This table holds calculated minimum direct gap, volume per atom and density for 7 crystals that contain germanium. The method is PBE, and the program is the unnamed code. Mean atomic mass comes straight from the formula, not from the calculations.

```
crystal             minimum direct gap (eV)  volume per atom (Å³)  mean atomic mass (u)  density (g/cm³)
Mg2SiGeO6 (R3)                          4.6                   9.6                    25            4.258
SiGeN2O (Cm)                            3.7                  13.2                    29            3.637
Si2GeN4 (R3m)                           2.6                   9.0                    26            4.864
Zn4SiGeSn2O12 (R3)                      1.5                  10.5                    40            6.268
Si3Ge2 (R-3m)                           0.9                  21.6                    46            3.522
Si5Ge (Amm2)                            0.6                  20.9                    36            2.819
Si7Ge (Pm)                              0.4                  20.8                    34            2.688
```

The volume per atom ranges from 9.0 Å³ for Si2GeN4 up to 21.6 Å³ for Si3Ge2. Crystals with a larger volume per atom mostly have a lower density.

Si3Ge2 and Si7Ge go against this. Si3Ge2 has the larger volume per atom, 21.6 Å³ to 20.8 Å³, while its density of 3.522 g/cm³ is higher than the 2.688 g/cm³ of Si7Ge. Compared with Si7Ge, Si3Ge2 has more volume per atom and still the higher density. That follows from its heavier atoms, 46 u on average against 34 u, since density is mean atomic mass divided by volume per atom. Split the table: 3 crystals contain oxygen. Their mean volume per atom is 11.1 Å³, against 18.1 Å³ for the rest.